**Results for crystals that contain magnesium: density, band gap and mean nearest-neighbour distance**

Calculations with vdW-DF-C09 in SIESTA 5.4.2 gave the density, band gap and mean nearest-neighbour distance of 13 crystals that contain magnesium, which are listed in the table. The mean atomic mass in the table was not a calculated result but followed from the formula.

```
crystal            density (g/cm³)  band gap (eV)  mean nearest-neighbour distance (Å)  mean atomic mass (u)
MgZnO2 (Ima2)                  4.2            1.8                                 1.98                 30.42
MgSnN2 (P3m1)                  4.9            0.0                                 2.07                 42.76
MgO (NiAs type)                3.5            4.1                                 2.13                 20.15
MgSn7O8 (R3m)                  5.6            0.8                                 2.20                 61.45
Mg4Zn2Te3S3 (Cm)               3.7            1.2                                 2.47                 58.91
MgCdS2 (R3m)                   3.5            2.0                                 2.47                 50.21
MgSnS3 (R3m)                   3.8            0.0                                 2.56                 47.84
MgS (NiAs type)                2.6            3.4                                 2.61                 28.18
MgTa3 (Pm-3n)                 13.1            0.0                                 2.70                141.79
MgSe (NiAs type)               4.1            2.4                                 2.75                 51.64
MgZnAg2 (Heusler)              7.8            0.0                                 2.77                 76.36
MgAlAg2 (Heusler)              6.6            0.0                                 2.80                 66.76
Na2Mg2SbP (P4mm)               2.8            0.8                                 2.82                 41.22
```

The series MgO 4.1 eV, MgS 3.4 eV, MgSe 2.4 eV differed in one element only, taken down a group, and the band gap dropped at each step. In general, the density was lower where the band gap was larger. Against this, MgSe had a larger band gap than Na2Mg2SbP (2.4 eV and 0.8 eV), while its density was higher (4.1 g/cm³ and 2.8 g/cm³). The comparison of MgSn7O8 with MgSnS3 also went against the tendency: with the larger band gap of the two (0.8 eV against 0.0 eV), MgSn7O8 still had the higher density (5.6 g/cm³ against 3.8 g/cm³). The mean band gap was 0.3 eV for the 3 crystals that contain tin and 1.6 eV for all other entries.